## Screening crystals that contain calcium by mean nearest-neighbour distance, density and formation energy

The table below lists the mean nearest-neighbour distance, density and formation energy of 9 crystals that contain calcium, calculated with PBE in VASP 6.6.1. Keep in mind that the mean atomic mass is taken from the formula and is not an output of the calculations. PBE usually gives volumes slightly larger than measured, and so densities slightly too low.

```
crystal      structure  mean nearest-neighbour distance (Å)  density (g/cm³)  mean atomic mass (u)  formation energy (eV/atom)
Sr7CaZr8O24      Pm-3m                                2.256              5.1                  44.2                      -3.258
SrCaTa2O6        I-42m                                2.150              7.4                  58.6                      -2.837
CaV4Cu3O12        Im-3                                1.970              5.3                  31.3                      -1.964
CaMnI2F2          R-3m                                2.332              3.1                  64.5                      -1.627
Ca9Ge2SnO3       P-3m1                                2.582              3.4                  44.8                      -1.586
CaOsS3            Pnma                                2.472              5.8                  65.3                      -0.753
CaNiPCl          I-4m2                                2.504              3.3                  41.3                      -0.705
CaMn2Ga2        I4/mmm                                2.642              5.2                  57.9                      -0.127
CaMg10Cd        P6/mmm                                3.089              2.1                  33.0                       0.082
```

Sorting the table by formation energy shows the mean nearest-neighbour distance mostly increasing along with it. The trend has exceptions. CaV4Cu3O12 has a higher formation energy than Sr7CaZr8O24 (-1.964 eV/atom against -3.258 eV/atom), yet its mean nearest-neighbour distance, 1.970 Å, is smaller than that of Sr7CaZr8O24, 2.256 Å. At the two ends of the mean nearest-neighbour distance range stand CaMg10Cd, at the top with 3.089 Å, and CaV4Cu3O12, at the bottom with 1.970 Å.